What follows is a table of 19 point defects in crystals that contain germanium together with their maximum shift of a host atom and outward shift of the neighbours, each value calculated with PBEsol in GPAW 26.7.0.

```
crystal     crystal structure                                                       defect  max. shift of a host atom (Å)  mean outward shift of neighbours (Å)
CrGeTe3                     –                   Te-on-Cr antisite, sheet, cell of 30 atoms                           0.27                                 0.263
SiGe4Sn                  P3m1  Sn-on-Ge antisite (next to 3 Ge and 1 Sn), cell of 24 atoms                           0.15                                 0.109
GeSe                      R3m                          Se-on-Ge antisite, cell of 32 atoms                           0.18                                 0.093
SiGe6Sn                  P3m1                          Ge-on-Si antisite, cell of 32 atoms                           0.04                                 0.033
BaAlGe                  P-6m2                                 Ba vacancy, cell of 23 atoms                           0.07                                 0.024
Li2Ag4GeSn               R-3m                          Li-on-Ge antisite, cell of 32 atoms                           0.02                                −0.015
Si2Ge3Sn                 P3m1  Si-on-Ge antisite (next to 3 Si and 1 Sn), cell of 24 atoms                           0.04                                −0.035
Ag2WGeSe6                  R3                   Ag vacancy (site 2 of 2), cell of 29 atoms                           0.15                                −0.099
Ge3TeSeS                   Cm                          Ge-on-Se antisite, cell of 24 atoms                           0.18                                −0.124
Si5GeSn2                 Cmm2                          Ge-on-Sn antisite, cell of 32 atoms                           0.13                                −0.130
Ge2TeS                     Pm                                 Te vacancy, cell of 31 atoms                           0.55                                −0.150
Ge3C                     P3m1                    C vacancy (site 1 of 2), cell of 31 atoms                           0.56                                −0.167
Si2Ge                      Cm                   Si vacancy (site 3 of 8), cell of 35 atoms                           0.28                                −0.193
Si5Ge3                    R3m                   Ge vacancy (site 2 of 3), cell of 31 atoms                           0.22                                −0.204
Ge4Se3S                     –            Se vacancy (site 2 of 3), sheet, cell of 31 atoms                           0.58                                −0.222
SiGe3                   P-4m2                                 Si vacancy, cell of 31 atoms                           0.37                                −0.348
Si4Ge5Sn                 Imm2                   Si vacancy (site 2 of 2), cell of 29 atoms                           0.66                                −0.352
SiGe5                    Imm2                  Ge vacancy (next to 4 Ge), cell of 29 atoms                           0.47                                −0.362
Si3Ge4Sn                 Amm2                                 Sn vacancy, cell of 31 atoms                           0.66                                −0.453
```

With outward shift of the neighbours values of −0.348 Å and −0.352 Å, the Si vacancy in SiGe3 and the Si vacancy in Si4Ge5Sn are close in this respect, but their maximum shift of a host atom values of 0.37 Å and 0.66 Å set them clearly apart. Comparing the columns shows that a smaller maximum shift of a host atom mostly accompanies a larger outward shift of the neighbours, even if the pattern has exceptions.

One exception is the Te-on-Cr antisite in CrGeTe3 compared with the Si-on-Ge antisite in Si2Ge3Sn. Although the outward shift of the neighbours of the Te-on-Cr antisite in CrGeTe3 is larger, at 0.263 Å against −0.035 Å, its maximum shift of a host atom of 0.27 Å is larger than the 0.04 Å of the Si-on-Ge antisite in Si2Ge3Sn. The comparison of the Sn-on-Ge antisite in SiGe4Sn with the Li-on-Ge antisite in Li2Ag4GeSn gives another exception. Although the outward shift of the neighbours of the Sn-on-Ge antisite in SiGe4Sn is larger at 0.109 Å, against −0.015 Å for the Li-on-Ge antisite in Li2Ag4GeSn, its maximum shift of a host atom of 0.15 Å is larger than the 0.02 Å found for the Li-on-Ge antisite in Li2Ag4GeSn.